This step of the workflow collects the elastic constant C12, shear modulus and minimum direct gap of 8 crystals of three elements, each calculated with LDA using CP2K 2026.2.

| crystal | C12 (GPa) | shear modulus (GPa) | minimum direct gap (eV) |
|---|---|---|---|
| Si3Ge3N8 (R3) | 144.63 | 132.1 | 3.610 |
| AlIn3N4 (Pm-3m) | 142.20 | 123.8 | 1.717 |
| GaBP2 (R3m) | 54.08 | 83.3 | 1.273 |
| SiCO4 (F-43m) | 161.05 | 67.5 | 6.746 |
| Si4Ge5Sn (I-4) | 41.00 | 56.8 | 1.217 |
| BiBrO (P4/nmm) | 66.91 | 29.8 | 2.187 |
| Ca3AsI3 (Pm-3m) | 11.16 | 23.3 | 1.117 |
| Sn2Se3S (P3m1) | 33.35 | 21.8 | 0.761 |

In this table, a higher elastic constant C12 mostly goes along with a larger minimum direct gap. One exception is AlIn3N4 compared with BiBrO: its elastic constant C12 is higher, 142.20 GPa against 66.91 GPa, but its minimum direct gap of 1.717 eV is smaller than the 2.187 eV of BiBrO. Among the crystals, 3 contain silicon. Their mean minimum direct gap is 3.858 eV, compared with 1.411 eV for the remaining ones.